Here you find 8 point defects in crystals that contain chlorine, each with its maximum shift of a host atom and maximum gap near the Fermi level. These numbers come from PBE+D3(BJ) calculations run in GPAW.

```
crystal,crystal structure,defect,max. shift of a host atom (Å),max. gap near the Fermi level (eV)
TiAsCl,P3m1,"Li interstitial, +1% biaxial strain in the (0001) plane, cell of 28 atoms",0.1,0.530
CuBiSCl2,Cmcm,"S interstitial, cell of 31 atoms",1.1,0.857
Al2Se2BrCl,Pmm2,"Se-on-Cl antisite, −1.2% biaxial strain in the (001) plane, cell of 24 atoms",0.1,1.061
MnCl2,P4_2/nmc,"Mn vacancy, cell of 23 atoms",0.4,1.201
GaTeCl,Pnnm,"Te interstitial, cell of 25 atoms",2.0,1.367
BiSCl,Pnma,"S vacancy, cell of 23 atoms",0.5,1.541
ZrNCl,R-3m,"O interstitial, cell of 25 atoms",0.8,1.828
MgZnCl4,P2/m,"Mg-on-Zn antisite, cell of 24 atoms",0.0,4.567
```

The Mg-on-Zn antisite in MgZnCl4 has the largest maximum gap near the Fermi level of all entries (4.567 eV), while the Li interstitial in TiAsCl has the smallest (0.530 eV). For these crystals, the maximum shift of a host atom and the maximum gap near the Fermi level appear to be unrelated.